Films with (110) faces: electron affinity and ionisation energy

This table reports calculated electron affinity and ionisation energy for 16 films with (110) faces. The calculations were made with HSE06 in VASP. Before these calculations, I relaxed the crystal structures with PBE.

```
crystal        crystal structure             film  electron affinity (eV)  ionisation energy (eV)
PbS(110)               rock salt           10.6 Å                     4.1                   4.634
AlSb(110)            zinc blende           13.2 Å                     4.0                   5.267
InN(110)             zinc blende            5.4 Å                     4.5                   5.812
Ge2N2O(110)                 Imm2            8.8 Å                     4.7                   7.708
BeSiN2(110)                I-42d           10.1 Å                     3.3                   7.022
Mg2As2O7(110)               C2/m           10.3 Å                     4.0                   8.968
SiCO4(110)                C222_1            4.5 Å                     1.7                   9.987
CdTe(110)            zinc blende            9.4 Å                     3.7                   5.813
SiGe(110)            zinc blende  7.9 Å, H-capped                     3.1                   4.995
GaP(110)             zinc blende            5.8 Å                     4.7                   5.846
AlN(110)             zinc blende            4.7 Å                     3.2                   5.994
Ga2BiSb(110)               I-42d            4.5 Å                     3.6                   4.953
InAs(110)            zinc blende           13.1 Å                     4.2                   5.234
K6BrCl5(110)                P2/m           11.8 Å                     1.7                   6.245
HgSe(110)            zinc blende            6.6 Å                     4.5                   5.867
C(110)                   diamond  8.8 Å, H-capped                     0.9                   3.760
```

The ionisation energy does not follow the electron affinity in any evident way here. Taking the 3 crystals that contain oxygen as a group, I obtain a mean ionisation energy of 8.888 eV, against 5.496 eV for all other entries.